### Young's modulus and density of crystals that contain oxygen

For 7 crystals that contain oxygen, the Young's modulus and density were calculated with r2SCAN+D3(BJ)-ATM using the unnamed code, and the results are collected in the table below.

| crystal | structure | Young's modulus (GPa) | density (g/cm³) |
|---|---|---|---|
| Mg3ZnSn2O8 | R-3m | 178.4 | 5.3 |
| SiGeO4 | P-42_1m | 456.1 | 5.4 |
| MgZn3Sn2O8 | R-3m | 156.5 | 6.1 |
| AlInO3 | R3c | 278.0 | 6.2 |
| GeO2 | rutile | 376.5 | 6.3 |
| TaPO4 | Cmcm | 238.7 | 7.0 |
| KLaHf2O6 | P4/mmm | 252.2 | 7.6 |

At the top of the range for density is KLaHf2O6, with 7.6 g/cm³. At the bottom is Mg3ZnSn2O8, with 5.3 g/cm³. The density and the Young's modulus do not appear to be related in any clear way for these crystals.